Computed minimum optical phonon frequency, transverse speed of sound and longitudinal speed of sound, crystals that contain antimony

We calculate the minimum optical phonon frequency, transverse speed of sound and longitudinal speed of sound of 11 crystals that contain antimony with PET-OMat-S, using UPET, and collect the results in the table below.

<table>
<tr><th>crystal</th><th>min. optical phonon at Γ (cm⁻¹)</th><th>transverse speed of sound (km/s)</th><th>longitudinal speed of sound (km/s)</th></tr>
<tr><td>VOsSb (half-Heusler)</td><td>164</td><td>1.53</td><td>4.05</td></tr>
<tr><td>Cu12Sn3Sb (Pmm2)</td><td>69</td><td>1.96</td><td>4.06</td></tr>
<tr><td>CuPd2Sb (P3m1)</td><td>66</td><td>1.56</td><td>3.70</td></tr>
<tr><td>Al2GaSb2As (Imm2)</td><td>64</td><td>2.66</td><td>4.59</td></tr>
<tr><td>GdCuSb (P6_3/mmc)</td><td>52</td><td>2.31</td><td>3.93</td></tr>
<tr><td>Ga4SbAs2N (Pmm2)</td><td>48</td><td>2.57</td><td>4.52</td></tr>
<tr><td>NaNi4Sb12 (Im-3)</td><td>48</td><td>2.04</td><td>4.00</td></tr>
<tr><td>SnSb2Te2Se2 (R-3m)</td><td>36</td><td>1.61</td><td>3.30</td></tr>
<tr><td>Al3InSbAs2P (Amm2)</td><td>32</td><td>2.30</td><td>4.48</td></tr>
<tr><td>GaIn2Sb2As (Pmn2_1)</td><td>32</td><td>2.07</td><td>3.70</td></tr>
<tr><td>Ge2BiSb3Te8 (Cm)</td><td>14</td><td>1.17</td><td>2.54</td></tr>
</table>

Crystals with a higher transverse speed of sound mostly have a higher longitudinal speed of sound as well. One departure is seen for GaIn2Sb2As, whose transverse speed of sound of 2.07 km/s is higher than the 1.53 km/s of VOsSb, while its longitudinal speed of sound of 3.70 km/s is lower than the 4.05 km/s of VOsSb. The tendency also fails for GdCuSb and Cu12Sn3Sb. GdCuSb reaches a higher transverse speed of sound than Cu12Sn3Sb, 2.31 km/s against 1.96 km/s, and still ends up with a lower longitudinal speed of sound: 3.93 km/s compared with 4.06 km/s.